Defect formation energy, gap between filled and empty levels, maximum shift of a host atom and outward shift of the neighbours of sulfur vacancies

For 8 sulfur vacancies we calculated the defect formation energy, gap between filled and empty levels, maximum shift of a host atom and outward shift of the neighbours with PBE+D3 in CP2K 2026.2, and the table collects those values.

| crystal | crystal structure | defect | defect formation energy (eV) | gap between filled and empty levels (eV) | max. shift of a host atom (Å) | mean outward shift of neighbours (Å) |
|---|---|---|---|---|---|---|
| SiSnSe2S2 | Pm | S vacancy (next to 2 Si and 1 Sn), cell of 23 atoms | 1.3 | 0.325 | 1.363 | -0.092 |
| Sn4SeS7 | Pm | S vacancy (site 4 of 7), cell of 23 atoms | 1.5 | 0.300 | 0.678 | 0.026 |
| Sn4Se3S5 | Pm | S vacancy (site 5 of 5), cell of 23 atoms | 1.5 | 0.276 | 0.652 | 0.032 |
| GeSeS | P3m1 | S vacancy (site 2 of 2), cell of 23 atoms | 1.0 | 0.000 | 0.292 | 0.097 |
| Al2SeS | P-6m2 | S vacancy, +1.5% biaxial strain in the (0001) plane, cell of 31 atoms | 4.1 | 0.651 | 0.141 | -0.141 |
| Al4TeSe2S | P3m1 | S vacancy, cell of 31 atoms | 4.1 | 0.418 | 0.134 | -0.133 |
| MgS | rock salt | S vacancy, cell of 31 atoms | 4.5 | 1.370 | 0.084 | -0.084 |
| La2SO2 | P-3m1 | S vacancy, cell of 29 atoms | 5.1 | 0.372 | 0.022 | -0.012 |

The outward shift of the neighbours spans from -0.141 Å for the S vacancy in Al2SeS up to 0.097 Å for the S vacancy in GeSeS. If you sort by gap between filled and empty levels, the outward shift of the neighbours mostly goes down, so a larger gap between filled and empty levels tends to come with a smaller outward shift of the neighbours. Against the trend, the S vacancy in MgS has a larger gap between filled and empty levels than the S vacancy in Al4TeSe2S, 1.370 eV against 0.418 eV, and an outward shift of the neighbours that is larger, -0.084 Å against -0.133 Å.

All defects here carry no charge. Their energies assume that atoms are exchanged with the pure elements.